We ran PBE calculations in SIESTA 5.4.2 on 9 crystals that contain oxygen, and the table shows the resulting mean nearest-neighbour distance and minimum direct gap.

| crystal | structure | mean nearest-neighbour distance (Å) | minimum direct gap (eV) |
|---|---|---|---|
| ZrHfO4 | R-3m | 2.2063 | 3.6 |
| Zr2HfTiO8 | I-42m | 1.9921 | 3.5 |
| SiGeO4 | P6_3 | 1.6606 | 4.0 |
| Sr2ZrO4 | I4/mmm | 2.1870 | 3.3 |
| ZnCdSnO3 | Pmm2 | 2.0531 | 0.9 |
| Sr3ZrSn2O9 | P4/mmm | 2.2397 | 1.6 |
| AlAgO2 | R-3m | 1.9941 | 2.8 |
| ScGaCu2O4 | P-3m1 | 1.9182 | 1.3 |
| LaGaO3 | I4/mcm | 2.1007 | 3.2 |

SiGeO4 shows the largest minimum direct gap in this set, 4.0 eV, and ZnCdSnO3 the smallest, 0.9 eV. The minimum direct gap does not follow the mean nearest-neighbour distance in any recognisable pattern across this set.